### Data for films with (100) faces that contain tin: mean nearest-neighbour distance and work function

In the table below, 10 films with (100) faces that contain tin are listed together with their mean nearest-neighbour distance and work function, which were calculated with PBE using GPAW.

\begin{tabular}{lrrrr}
\hline
crystal & crystal structure & film & mean nearest-neighbour distance (Å) & work function (eV) \\
\hline
Sn3TeSe2(100) & Immm & 6.5 Å & 2.94 & 4.309 \\
AlSiSn2(100) & – & 11 Å, Al at the surface & 2.85 & 4.184 \\
SnSb(100) & P4/mmm & 9.3 Å & 3.00 & 4.066 \\
GaSn(100) & – & 11 Å, Sn at the surface & 2.89 & 4.034 \\
InSn(100) & – & 12 Å, In at the surface & 3.03 & 3.975 \\
Al6Cd2Sn(100) & – & 9 Å, Sn at the surface & 2.81 & 3.859 \\
LuYAlGe2Sn(100) & – & 10 Å, Lu at the surface & 2.79 & 3.558 \\
Y2AlGe2Sn(100) & – & 10 Å, Y at the surface & 2.86 & 3.113 \\
BaSn(100) & Cmcm & 10.7 Å & 3.27 & 2.884 \\
LaYAlGe2Sn(100) & – & 10 Å, La at the surface & 2.90 & 2.486 \\
\hline
\end{tabular}

No consistent connection is found between the work function and the mean nearest-neighbour distance of the crystals listed.